Lattice parameter c, volume per atom and Debye temperature of crystals of space group I422

Here we compare 6 crystals of space group I422. For each, the table gives the lattice parameter c, volume per atom and Debye temperature. These were calculated with MACE-MPA-0, using MACE 0.3.16.

```json
[
  {"crystal": "Cr4BC", "c (Å)": 4.196, "volume per atom (Å³)": 8.940, "elastic Debye temperature (K)": 860},
  {"crystal": "MnFeSi4", "c (Å)": 4.884, "volume per atom (Å³)": 12.547, "elastic Debye temperature (K)": 534},
  {"crystal": "ZnAl4Ni", "c (Å)": 4.869, "volume per atom (Å³)": 15.002, "elastic Debye temperature (K)": 422},
  {"crystal": "Al4NiPt", "c (Å)": 5.128, "volume per atom (Å³)": 15.208, "elastic Debye temperature (K)": 381},
  {"crystal": "Al4CuAg", "c (Å)": 5.094, "volume per atom (Å³)": 16.441, "elastic Debye temperature (K)": 308},
  {"crystal": "AuRhBi4", "c (Å)": 6.004, "volume per atom (Å³)": 25.457, "elastic Debye temperature (K)": 104}
]
```

Cr4BC has the highest Debye temperature here, 860 K. AuRhBi4 has the lowest, 104 K. In this table, the volume per atom and the Debye temperature give exactly opposite rankings.